Below are 6 crystals of space group P-6m2 that contain silicon. For each one the lattice parameter a and density of states near the Fermi level were calculated with optB88-vdW, using SIESTA.

| crystal | a (Å) | DOS within 0.2 eV of the Fermi level (states/eV per atom) |
|---|---|---|
| BeSiN2 | 2.95 | 0.115 |
| ZnSiN2 | 3.18 | 0.280 |
| BeSiP2 | 3.82 | 0.481 |
| BeSiAs2 | 4.21 | 0.514 |
| SrAlSi | 4.29 | 0.413 |
| BaAlSi | 4.35 | 0.544 |

- The lattice parameter a and the density of states near the Fermi level mostly rise together. A crystal with a larger lattice parameter a usually has a higher density of states near the Fermi level.
- Not every pair follows the trend. Take SrAlSi and BeSiP2, with a lattice parameter a of 4.29 Å and 3.82 Å. The density of states near the Fermi level values are 0.413 states/eV per atom and 0.481 states/eV per atom. So the density of states near the Fermi level of SrAlSi is lower, against the trend.
- BaAlSi has the largest lattice parameter a in the table, 4.35 Å. The smallest lattice parameter a belongs to BeSiN2, with 2.95 Å.